I calculated the surface energy, mean nearest-neighbour distance and minimum direct gap of 9 films with (100) faces with PBEsol, using GPAW 26.7.0, and collected the results in the table below.

| crystal | crystal structure | film | surface energy (J/m²) | mean nearest-neighbour distance (Å) | minimum direct gap (eV) |
|---|---|---|---|---|---|
| TaPO5(100) | P4/nmm | 6.5 Å | 1.19 | 1.641 | 3.13 |
| Nb2O5(100) | C2/m | 12.9 Å | 0.77 | 1.845 | 2.33 |
| LiGaS2(100) | Pna2_1 | 6.5 Å | 0.53 | 2.246 | 2.47 |
| MgZn4S5(100) | I-4 | 12.8 Å | 1.00 | 2.258 | 1.64 |
| AgP2(100) | P2_1/c | 11.3 Å | 0.42 | 2.272 | 0.99 |
| Al3AsP2(100) | Imm2 | 5.9 Å | 0.98 | 2.363 | 0.50 |
| GaInSe2(100) | Pmn2_1 | 6.0 Å | 0.57 | 2.457 | 0.64 |
| In2TeS(100) | Pmn2_1 | 4.2 Å | 0.15 | 2.653 | 1.16 |
| MgHg2Te3(100) | I-4m2 | 6.9 Å | 0.26 | 2.765 | 1.11 |

In this table MgHg2Te3(100) reaches the largest mean nearest-neighbour distance, 2.765 Å, while TaPO5(100) has the smallest mean nearest-neighbour distance, 1.641 Å. Crystals with a larger minimum direct gap mostly have a smaller mean nearest-neighbour distance. Compare MgHg2Te3(100) with Al3AsP2(100). With 1.11 eV against 0.50 eV, MgHg2Te3(100) has a larger minimum direct gap, yet its mean nearest-neighbour distance of 2.765 Å is larger than the 2.363 Å of Al3AsP2(100). In2TeS(100) is a further exception when compared with AgP2(100). Its minimum direct gap of 1.16 eV is larger than the 0.99 eV of AgP2(100), and still its mean nearest-neighbour distance of 2.653 Å is larger than the 2.272 Å of AgP2(100).